**Crystals that contain oxygen: band gaps**

For 7 crystals that contain oxygen, the band gaps were calculated with r2SCANh, using VASP. The results are given in the following table. The atomic positions and cell shapes were taken from an earlier relaxation with r2SCAN. The column for the mean atomic mass was determined by the formula of each compound, not by the calculations.

| crystal | band gap (eV) | mean atomic mass (u) |
|---|---|---|
| LuScTa2O8 (P2) | 5.53 | 59.2 |
| LiLaTi2O6 (P4/mmm) | 3.24 | 33.8 |
| NaLaTi2O6 (P4/mmm) | 3.19 | 35.4 |
| KLaTi2O6 (P4/mmm) | 3.05 | 37.0 |
| VAgO3 (R-3) | 2.33 | 41.4 |
| V2HgP4O14 (P-1) | 1.62 | 31.0 |
| Ca6SiSnO2 (P4/mmm) | 0.56 | 41.9 |

Among these crystals, Ca6SiSnO2 had the smallest band gap (0.56 eV) and LuScTa2O8 the largest (5.53 eV). The mean atomic mass did not follow the band gap in any recognizable way among these crystals. The band gap decreased steadily down the group in the series LiLaTi2O6 3.24 eV, NaLaTi2O6 3.19 eV, KLaTi2O6 3.05 eV.